### Outward shift of the neighbours and defect formation energy across arsenic vacancies

Here are 16 arsenic vacancies with their outward shift of the neighbours and defect formation energy. These values come from PBEsol calculations run in the unnamed code.

```
crystal      crystal structure                                                                               defect  mean outward shift of neighbours (Å)  defect formation energy (eV)
AlGa2BAs4                 P3m1                                  As vacancy (next to 3 B and 1 Ga), cell of 31 atoms                                 0.592                         1.467
Hf3As2S3                 P-62m                                                         As vacancy, cell of 23 atoms                                 0.194                         1.849
ZrAs                  P6_3/mmc                                           As vacancy (site 2 of 2), cell of 31 atoms                                 0.074                         3.851
Y8SbAs3Te4                R-3m                                                         As vacancy, cell of 31 atoms                                 0.040                         4.122
Al2GaB2As5                Imm2                                  As vacancy (next to 2 B and 2 Ga), cell of 49 atoms                                −0.108                         2.623
AlIn6As7                 I-4m2                                           As vacancy (site 2 of 4), cell of 27 atoms                                −0.180                         2.091
GaAs                    Cmc2_1                As vacancy, +1% biaxial strain in the (10-10) plane, cell of 31 atoms                                −0.198                         3.120
Al2In2AsP3                  Cm                As vacancy, +0.5% biaxial strain in the (001) plane, cell of 31 atoms                                −0.219                         3.305
In7As6P                     R3                                           As vacancy (site 2 of 2), cell of 27 atoms                                −0.231                         2.493
AlGaIn4As6                  Cm                                           As vacancy (site 3 of 4), cell of 35 atoms                                −0.239                         2.337
In3AsP2                   Imm2                                                         As vacancy, cell of 29 atoms                                −0.292                         2.540
Al4SbAs3                 P-42m  As vacancy (site 1 of 2), +1.5% biaxial strain in the (001) plane, cell of 63 atoms                                −0.301                         3.744
Al6SbAs5                  P3m1                                           As vacancy (site 2 of 5), cell of 47 atoms                                −0.319                         3.560
Al3Ga3SbAs5               P3m1                                           As vacancy (site 2 of 5), cell of 47 atoms                                −0.325                         3.564
In6As5P                   P3m1                                           As vacancy (site 4 of 5), cell of 35 atoms                                −0.340                         2.411
In2AsP                   P-4m2                                                         As vacancy, cell of 31 atoms                                −0.342                         2.406
```

If you compare the defect formation energy column with the outward shift of the neighbours column, there is no clear pattern between them in this set. The defect formation energy ranges from 1.467 eV for the As vacancy in AlGa2BAs4 up to 4.122 eV for the As vacancy in Y8SbAs3Te4. For clarity: the defects carry no charge, and the energies assume atoms are exchanged with the pure elements.